The following table holds density, density of states near the Fermi level and mean nearest-neighbour distance of 10 crystals that contain carbon, as computed with r2SCAN in the unnamed code. Unlike the other columns, the mean atomic mass is read off the formula rather than computed. These calculations do not show whether all of these crystals can be made, and some exist only on paper.

```json
[
  {"crystal": "Hf2CN", "structure": "R-3m", "density (g/cm³)": 13.18, "mean atomic mass (u)": 96, "DOS within 0.2 eV of the Fermi level (states/eV per atom)": 0.22, "mean nearest-neighbour distance (Å)": 2.287},
  {"crystal": "TaMoAsC", "structure": "P3m1", "density (g/cm³)": 11.11, "mean atomic mass (u)": 91, "DOS within 0.2 eV of the Fermi level (states/eV per atom)": 0.36, "mean nearest-neighbour distance (Å)": 2.330},
  {"crystal": "Zr2W2C3", "structure": "R3m", "density (g/cm³)": 10.96, "mean atomic mass (u)": 84, "DOS within 0.2 eV of the Fermi level (states/eV per atom)": 0.42, "mean nearest-neighbour distance (Å)": 2.195},
  {"crystal": "Ta2Nb4C3", "structure": "P-3m1", "density (g/cm³)": 10.13, "mean atomic mass (u)": 86, "DOS within 0.2 eV of the Fermi level (states/eV per atom)": 0.25, "mean nearest-neighbour distance (Å)": 2.193},
  {"crystal": "TiTaCN", "structure": "P-6m2", "density (g/cm³)": 9.86, "mean atomic mass (u)": 64, "DOS within 0.2 eV of the Fermi level (states/eV per atom)": 0.49, "mean nearest-neighbour distance (Å)": 2.199},
  {"crystal": "PtSiSnC", "structure": "P3m1", "density (g/cm³)": 8.97, "mean atomic mass (u)": 88, "DOS within 0.2 eV of the Fermi level (states/eV per atom)": 0.40, "mean nearest-neighbour distance (Å)": 2.143},
  {"crystal": "TiNb3C2N2", "structure": "P-6m2", "density (g/cm³)": 7.37, "mean atomic mass (u)": 47, "DOS within 0.2 eV of the Fermi level (states/eV per atom)": 0.40, "mean nearest-neighbour distance (Å)": 2.181},
  {"crystal": "TiNbCN", "structure": "P4mm", "density (g/cm³)": 6.62, "mean atomic mass (u)": 42, "DOS within 0.2 eV of the Fermi level (states/eV per atom)": 0.40, "mean nearest-neighbour distance (Å)": 2.160},
  {"crystal": "GeSn5C4", "structure": "R3m", "density (g/cm³)": 6.52, "mean atomic mass (u)": 71, "DOS within 0.2 eV of the Fermi level (states/eV per atom)": 0.12, "mean nearest-neighbour distance (Å)": 2.231},
  {"crystal": "TiVC2", "structure": "P4/mmm", "density (g/cm³)": 5.38, "mean atomic mass (u)": 31, "DOS within 0.2 eV of the Fermi level (states/eV per atom)": 0.41, "mean nearest-neighbour distance (Å)": 2.110}
]
```

Hf2CN has the highest density in the table, at 13.18 g/cm³, and TiVC2 the lowest, at 5.38 g/cm³. The mean atomic mass and the density tend to rise together here: a higher mean atomic mass usually comes with a higher density.

Not every pair follows the pattern. For PtSiSnC and Zr2W2C3, the mean atomic masses are 88 u and 84 u, so PtSiSnC has the higher mean atomic mass, yet the densities are 8.97 g/cm³ and 10.96 g/cm³, and the density of PtSiSnC is the lower one. The larger volume per atom explains why PtSiSnC is less dense than Zr2W2C3 despite its heavier atoms. The volume per atom is 16.38 Å³ for PtSiSnC and 12.69 Å³ for Zr2W2C3, and density equals mean atomic mass over volume per atom.